Below are the defect formation energy, maximum shift of a host atom and outward shift of the neighbours of 10 point defects in crystals that contain silicon. All values come from PET-OMAD-S calculations run in UPET 0.3.1.

```
crystal     crystal structure                                                       defect  defect formation energy (eV)  max. shift of a host atom (Å)  mean outward shift of neighbours (Å)
Si2GeN4                  Imma                   Si vacancy (6-fold site), cell of 27 atoms                           8.7                            0.6                                  0.37
HfTiSi4                  F222                          Si-on-Ti antisite, cell of 36 atoms                           3.6                            0.1                                  0.10
Pd6Si2Ge                   P3                   Si vacancy (site 2 of 2), cell of 26 atoms                           2.6                            0.2                                 -0.05
Na2Al2SiGe               P4mm                          Na-on-Ge antisite, cell of 24 atoms                           2.1                            0.4                                 -0.02
TiWSi4                   F222    Si vacancy (next to 9 Si, 3 Ti and 2 W), cell of 35 atoms                           1.7                            0.1                                 -0.04
TaSiC2                 P6_3mc          C vacancy (next to 3 Si and 1 Ta), cell of 31 atoms                           1.6                            0.3                                 -0.09
Pt2SiGe                Pmc2_1                                 Ge vacancy, cell of 31 atoms                           1.3                            0.2                                 -0.06
TaSiAs                 P4/nmm                          As-on-Si antisite, cell of 24 atoms                           0.7                            0.1                                  0.03
Li2ZnSi3                 P3m1  Li-on-Si antisite (next to 3 Li and 4 Si), cell of 24 atoms                           0.3                            0.5                                 -0.13
Si3Sn                   P-3m1                          Si-on-Sn antisite, cell of 32 atoms                          -0.5                            0.2                                 -0.16
```

Ranked by outward shift of the neighbours, the Si vacancy in Si2GeN4 stands at the top with 0.37 Å and the Si-on-Sn antisite in Si3Sn at the bottom with -0.16 Å. With some exceptions, the crystals whose defect formation energy is higher also show a larger outward shift of the neighbours. Against this trend, the Si vacancy in Pd6Si2Ge has a higher defect formation energy than the As-on-Si antisite in TaSiAs (2.6 eV and 0.7 eV), but its outward shift of the neighbours of -0.05 Å is smaller than the 0.03 Å of the As-on-Si antisite in TaSiAs. Each defect is neutral, and its energy is for atoms exchanged with the pure elements.